## Mean nearest-neighbour distances of crystals that contain selenium

Below are SevenNet-0 values of mean nearest-neighbour distances for 11 crystals that contain selenium, obtained with SevenNet 0.13.0. The column of mean atomic mass follows directly from each formula.

| crystal | structure | mean atomic mass (u) | mean nearest-neighbour distance (Å) |
|---|---|---|---|
| CdCu2SnSe4 | I-42m | 84 | 2.50 |
| Zn3CdSe4 | P3m1 | 78 | 2.51 |
| Mg2SeS | P-4m2 | 40 | 2.51 |
| TaSbSe5 | Cmcm | 100 | 2.53 |
| Zn4Te3Se | P-43m | 90 | 2.59 |
| Cs2Ni3Se4 | Fmmm | 84 | 2.63 |
| HfSe2 | P2_1/c | 112 | 2.68 |
| Ge2TeSe | Cm | 88 | 2.70 |
| NaInSe | P4/mmm | 72 | 2.88 |
| Na2Ag2TeSe | P4/nmm | 78 | 2.92 |
| SrSe | rock salt | 83 | 3.15 |

No clear trend links the mean atomic mass to the mean nearest-neighbour distance for these crystals. The mean nearest-neighbour distance is largest for SrSe, at 3.15 Å, and smallest for CdCu2SnSe4, at 2.50 Å. CdCu2SnSe4 and SrSe have nearly the same mean atomic mass (84 u and 83 u) but clearly different mean nearest-neighbour distances (2.50 Å and 3.15 Å).